This table covers 11 crystals of space group P-62c. Their lattice parameter a, formation energy and density were calculated with PET-OMat-S using UPET. The column of mean atomic masses is taken from the formulas and not from the calculations.

```json
[
  {"crystal": "TaNbWC3", "mean atomic mass (u)": 82, "a (Å)": 5.2953, "formation energy (eV/atom)": -0.0423, "density (g/cm³)": 11.488},
  {"crystal": "Ta2NbC3", "mean atomic mass (u)": 82, "a (Å)": 5.3479, "formation energy (eV/atom)": -0.1534, "density (g/cm³)": 11.023},
  {"crystal": "V2WC3", "mean atomic mass (u)": 54, "a (Å)": 4.9486, "formation energy (eV/atom)": -0.2165, "density (g/cm³)": 9.221},
  {"crystal": "TiTaNbN3", "mean atomic mass (u)": 61, "a (Å)": 5.2021, "formation energy (eV/atom)": -1.2888, "density (g/cm³)": 8.986},
  {"crystal": "TaV2C3", "mean atomic mass (u)": 53, "a (Å)": 5.0357, "formation energy (eV/atom)": -0.2093, "density (g/cm³)": 8.782},
  {"crystal": "Ta2NbP3", "mean atomic mass (u)": 91, "a (Å)": 6.2006, "formation energy (eV/atom)": -0.3536, "density (g/cm³)": 8.402},
  {"crystal": "Mo3As2P", "mean atomic mass (u)": 78, "a (Å)": 5.7374, "formation energy (eV/atom)": -0.3546, "density (g/cm³)": 8.265},
  {"crystal": "Mo3AsP2", "mean atomic mass (u)": 71, "a (Å)": 5.6769, "formation energy (eV/atom)": -0.5075, "density (g/cm³)": 7.778},
  {"crystal": "Zr6SiSnB", "mean atomic mass (u)": 78, "a (Å)": 7.4785, "formation energy (eV/atom)": -0.5158, "density (g/cm³)": 6.567},
  {"crystal": "Ca3Ag3As2P", "mean atomic mass (u)": 69, "a (Å)": 7.2077, "formation energy (eV/atom)": -0.7718, "density (g/cm³)": 5.407},
  {"crystal": "Ca3Ag3AsP2", "mean atomic mass (u)": 65, "a (Å)": 7.1466, "formation energy (eV/atom)": -0.7640, "density (g/cm³)": 5.163}
]
```

A larger lattice parameter a goes, on the whole, with a lower density. Compared with TaV2C3, Ta2NbC3 has a larger lattice parameter a, 5.3479 Å against 5.0357 Å. Even so, its density of 11.023 g/cm³ is higher than that of TaV2C3, 8.782 g/cm³. The 4 crystals that contain carbon have a mean lattice parameter a of 5.1569 Å. The others average 6.3785 Å.